Below, the band gap, effective electron mass, formation energy and mean nearest-neighbour distance are listed for 8 crystals that contain calcium. These values were obtained from calculations with PBEsol+D3(BJ) in SIESTA.

| crystal | band gap (eV) | electron mass (mₑ) | formation energy (eV/atom) | mean nearest-neighbour distance (Å) |
|---|---|---|---|---|
| Ca8Bi4SO (Cmmm) | 0.8 | 0.20 | −1.57 | 2.665 |
| Ca2In2O5 (Ima2) | 1.1 | 0.33 | −2.34 | 2.125 |
| Ca4Te3Se (Pm-3m) | 1.5 | 0.30 | −1.84 | 3.060 |
| CaSi6N8 (Imm2) | 2.9 | 1.32 | −1.42 | 1.767 |
| CaCdS2O8 (Amm2) | 3.5 | 0.49 | −1.89 | 1.631 |
| Ca2MgO3 (P-3m1) | 3.9 | 0.64 | −3.16 | 2.264 |
| Ca3AsPO8 (R3m) | 4.2 | 0.49 | −2.67 | 1.777 |
| BaCaC2O6 (R-3m) | 4.3 | 0.73 | −2.41 | 1.563 |

- The largest effective electron mass in the table is found for CaSi6N8 (1.32 mₑ), and the smallest for Ca8Bi4SO (0.20 mₑ).
- Where the mean nearest-neighbour distance is larger, the effective electron mass is mostly smaller.
- An exception is seen with Ca2MgO3 and CaCdS2O8: Ca2MgO3 has the larger mean nearest-neighbour distance (2.264 Å against 1.631 Å), yet its effective electron mass (0.64 mₑ) is larger than that of CaCdS2O8 (0.49 mₑ).
- A clear difference in effective electron mass (1.32 mₑ against 0.49 mₑ) is found between CaSi6N8 and Ca3AsPO8, even though their mean nearest-neighbour distances (1.767 Å and 1.777 Å) are close.